Summary of distance to the site's neighbours and substitution energy for point defects in crystals that contain selenium

This memo reports the distance to the site's neighbours and substitution energy of 16 point defects in crystals that contain selenium. All values were calculated with PBE+D3(BJ) using VASP.

```
crystal     crystal structure                                                               defect  mean distance to neighbours (Å)  substitution energy (eV)
TeSe                   P3_221  I-doped, +1.6% biaxial strain in the (0001) plane, cell of 24 atoms                             3.04                     0.432
W3MoSe4S4                  Cm                                           Sb-doped, cell of 24 atoms                             2.77                     2.108
HfSe2               CdI2 type                                           Lu-doped, cell of 27 atoms                             2.75                    −0.209
NbMo3Se4S4               P3m1                                            I-doped, cell of 36 atoms                             2.75                     0.835
TiSnSe4                 P-3m1                                           Br-doped, cell of 24 atoms                             2.72                    −0.625
Al3Ga5Se8                P3m1                                           Sn-doped, cell of 48 atoms                             2.70                     1.718
HfSeS                  P2_1/m                                           Cl-doped, cell of 24 atoms                             2.67                    −0.044
SnSe2               CdI2 type                                           Ga-doped, cell of 27 atoms                             2.65                     0.667
Hf3TiSe8                 P2/m                                           As-doped, cell of 24 atoms                             2.65                     1.828
WMo3Se2S6                P3m1                                           As-doped, cell of 36 atoms                             2.54                     1.574
HfSnSe2S2                  Pm                                           Ti-doped, cell of 24 atoms                             2.53                     0.877
W3MoSe6S2                P3m1                                           As-doped, cell of 36 atoms                             2.53                     1.816
Se                     P3_221                                           As-doped, cell of 27 atoms                             2.51                     0.189
Pt2Te2SeS                P3m1                                            P-doped, cell of 24 atoms                             2.47                     0.279
W3SeS5                     Cm                                           Nb-doped, cell of 27 atoms                             2.47                    −0.851
WSeS                    P-3m1  N-doped, +1.5% biaxial strain in the (0001) plane, cell of 24 atoms                             2.02                     1.751
```

At 3.04 Å, the distance to the site's neighbours of I-doped TeSe is the largest in this set. That of N-doped WSeS, at 2.02 Å, is the smallest. The values of substitution energy do not follow those of distance to the site's neighbours in any recognizable pattern here. Only neutral defects are considered here. Atoms added or removed are exchanged with the pure elements.